SevenNet-l3i5 calculations in SevenNet give the volume per atom and density shown below for 7 crystals that contain potassium. Unlike the other columns, the mean atomic mass follows from the formula alone.

<table>
<tr><th>crystal</th><th>mean atomic mass (u)</th><th>volume per atom (Å³)</th><th>density (g/cm³)</th></tr>
<tr><td>KLiH2O2 (Pm)</td><td>13.34</td><td>13.34</td><td>1.7</td></tr>
<tr><td>KMgH3 (cubic perovskite)</td><td>13.29</td><td>13.03</td><td>1.7</td></tr>
<tr><td>KCl (rock salt)</td><td>37.27</td><td>32.60</td><td>1.9</td></tr>
<tr><td>KNa2CrF6 (Fm-3m)</td><td>25.11</td><td>16.98</td><td>2.5</td></tr>
<tr><td>KNaFeF4 (I4mm)</td><td>27.70</td><td>15.68</td><td>2.9</td></tr>
<tr><td>KCu7O4 (C2/m)</td><td>45.66</td><td>14.77</td><td>5.1</td></tr>
<tr><td>KLaRu2Se6 (P4/mmm)</td><td>85.40</td><td>24.20</td><td>5.9</td></tr>
</table>

Crystals whose volume per atom is larger tend to have a higher mean atomic mass as well. An exception: KNa2CrF6 has the larger volume per atom (16.98 Å³ against 14.77 Å³ for KCu7O4) but a lower mean atomic mass (25.11 u against 45.66 u). KCl shows the largest volume per atom here (32.60 Å³), while KMgH3 shows the smallest (13.03 Å³).